Here you'll find 16 crystals that contain gallium. For each, the minimum optical phonon frequency, maximum zone-centre phonon frequency without LO shift and volume per atom were calculated with PET-OMat-S in UPET 0.3.1.

```
crystal,structure,min. optical phonon at Γ (cm⁻¹),"max. phonon at Γ, no LO shift (cm⁻¹)",volume per atom (Å³)
Sc2GaH9,P-3m1,-469.9,1846,13.2
YAlGaN3,Imm2,-228.3,607,11.2
Ga2TeS,P4/mmm,-127.9,195,22.6
Sc2AlGa2N5,I4mm,-115.4,743,10.3
GaIn4As4P,I4mm,-60.0,229,22.8
Ga6Si2B,P-62m,-43.9,301,16.5
YGa4N5,R-3m,-37.1,626,10.8
Ga3In4AsN6,R3m,18.4,649,15.9
AlGa2In3Sb6,P3m1,23.2,293,33.3
NaGa2AgTe4,I-4,25.1,195,33.5
Zn3GaNi3As,Amm2,32.1,244,13.2
GaNi5Hg4,P4/m,44.8,224,15.1
GaCuO2,Pna2_1,64.2,654,12.3
Ga4NiIr3,Im-3m,75.5,227,14.0
Al2Ga2PN3,P3m1,84.4,705,13.1
YGaIn2N4,Cm,88.8,604,15.5
```

On the whole, a higher maximum zone-centre phonon frequency without LO shift goes along with a smaller volume per atom in this table. Compare Sc2GaH9 with YGa4N5. Although the maximum zone-centre phonon frequency without LO shift of Sc2GaH9 is higher (1846 cm⁻¹ against 626 cm⁻¹), its volume per atom is larger, at 13.2 Å³ against 10.8 Å³.

Where you see a negative value in the phonon table, read it as an imaginary frequency. Any such mode tells us this form of the structure is not stable.